The table covers 9 crystals of space group P4/nmm. For each one it lists the elastic constant C33, mean nearest-neighbour distance, maximum zone-centre phonon frequency without LO shift and elastic constant C12, as calculated in SevenNet with SevenNet-l3i5.

```
crystal     C33 (GPa)  mean nearest-neighbour distance (Å)  max. phonon at Γ, no LO shift (cm⁻¹)  C12 (GPa)
Lu2BiN            148                                 2.45                                487.13        169
Gd2BiN            126                                 2.52                                483.99        119
CaGaO              89                                 2.37                                446.65         54
MgGaN              99                                 2.04                                429.82         27
ZrWN              343                                 2.29                                408.73        201
NaBiTeO            74                                 2.70                                397.52         53
ZnAlFe2Co4        192                                 2.45                                320.06         74
IrOsGe            382                                 2.54                                296.34        275
Pt2Sb             230                                 2.73                                175.88        125
```

Of all the crystals listed, IrOsGe has the highest elastic constant C12 (275 GPa) and MgGaN the lowest (27 GPa). As a rule, the crystals with a higher elastic constant C33 also have a higher elastic constant C12, though the rule is not strict. A counterexample is MgGaN, which has a higher elastic constant C33 than CaGaO (99 GPa against 89 GPa) and still an elastic constant C12 that is lower (27 GPa against 54 GPa).